For 6 point defects in crystals that contain niobium, I calculated the maximum shift of a host atom and defect formation energy with SevenNet-l3i5 in SevenNet 0.13.0. The results are in the table below.

| crystal | crystal structure | defect | max. shift of a host atom (Å) | defect formation energy (eV) |
|---|---|---|---|---|
| BaNaZrNbO6 | F-43m | O interstitial, cell of 31 atoms | 0.66 | 3.0 |
| NbC | zinc blende | H interstitial, cell of 33 atoms | 0.06 | −0.1 |
| NbSbO5 | Cc | O vacancy (next to 2 Sb), cell of 27 atoms | 0.36 | 2.1 |
| TaNbO5 | Pmc2_1 | O interstitial, cell of 29 atoms | 0.49 | 1.5 |
| NbW2C2N | P3m1 | N interstitial, cell of 25 atoms | 0.60 | 2.2 |
| Nb3Sn | Pm-3n | Sn-on-Nb antisite, cell of 32 atoms | 0.10 | 1.7 |

The defect formation energy ranges from −0.1 eV for the H interstitial in NbC to 3.0 eV for the O interstitial in BaNaZrNbO6. The defect formation energy and the maximum shift of a host atom tend to rise together: crystals with a higher defect formation energy mostly show a larger maximum shift of a host atom. An exception can be seen in the O vacancy in NbSbO5, whose defect formation energy (2.1 eV) is higher than that of the O interstitial in TaNbO5 (1.5 eV), while its maximum shift of a host atom (0.36 Å) is smaller than that of the O interstitial in TaNbO5 (0.49 Å). Taking separately the 3 crystals that contain oxygen, I find a mean defect formation energy of 2.2 eV, compared with 1.3 eV for the other crystals.

The defects in question are neutral. In computing their energies, atoms are taken to be exchanged with the pure elements.